### Point defects in crystals that contain indium: gap between filled and empty levels and defect formation energy

For 14 point defects in crystals that contain indium, the gap between filled and empty levels and defect formation energy were calculated with PBE+D3(BJ) using GPAW, and the results are given below.

```
crystal      crystal structure                                                                                               defect  gap between filled and empty levels (eV)  defect formation energy (eV)
GaInSe2                    R3m                Se vacancy (next to 3 In), −1.6% biaxial strain in the (0001) plane, cell of 27 atoms                                       0.9                          1.55
GaInSeS                  P-6m2                                                                         Se vacancy, cell of 31 atoms                                       0.6                          1.74
In4Se3S                   P3m1                                                                   Se-on-S antisite, cell of 32 atoms                                       0.4                          0.21
Ga3InSeS3                 P3m1                                                                         Se vacancy, cell of 31 atoms                                       0.4                          2.64
GaInTeSe                   R3m                                 Te vacancy, +1% biaxial strain in the (0001) plane, cell of 27 atoms                                       0.4                          1.11
InSe                     P-6m2                                                           Se vacancy (site 1 of 2), cell of 31 atoms                                       0.4                          2.39
In4TeSe2S                  R3m                                                                         Te vacancy, cell of 31 atoms                                       0.3                          1.55
GaIn5Te2Se4               P3m1                                                    Se-on-Te antisite (site 2 of 2), cell of 36 atoms                                       0.1                         -0.55
In4TeSeS2                 P3m1                          Cu interstitial, −1.5% biaxial strain in the (0001) plane, cell of 33 atoms                                       0.0                          1.33
Ga3InTe4                  P3m1                                                           Ga vacancy (site 2 of 3), cell of 31 atoms                                       0.0                          1.83
GaIn3Se2S2                 R3m                                                  In vacancy (next to 1 Ga and 3 S), cell of 31 atoms                                       0.0                          3.29
Ga3InSe3S                 P3m1          Ga vacancy (next to 1 Ga and 3 S), +2% biaxial strain in the (0001) plane, cell of 31 atoms                                       0.0                          2.88
In2SeS                   P-6m2  S-on-In antisite (next to 1 In and 3 S), +0.8% biaxial strain in the (0001) plane, cell of 32 atoms                                       0.0                          2.36
Ga3InTe2S2                P3m1                                                                     H interstitial, cell of 33 atoms                                       0.0                          1.09
```

The defect formation energy ranges from -0.55 eV for the Se-on-Te antisite in GaIn5Te2Se4 to 3.29 eV for the In vacancy in GaIn3Se2S2. No clear connection between the gap between filled and empty levels and the defect formation energy can be seen in this table. The defects are neutral, and their energies are given for atoms exchanged with the pure elements.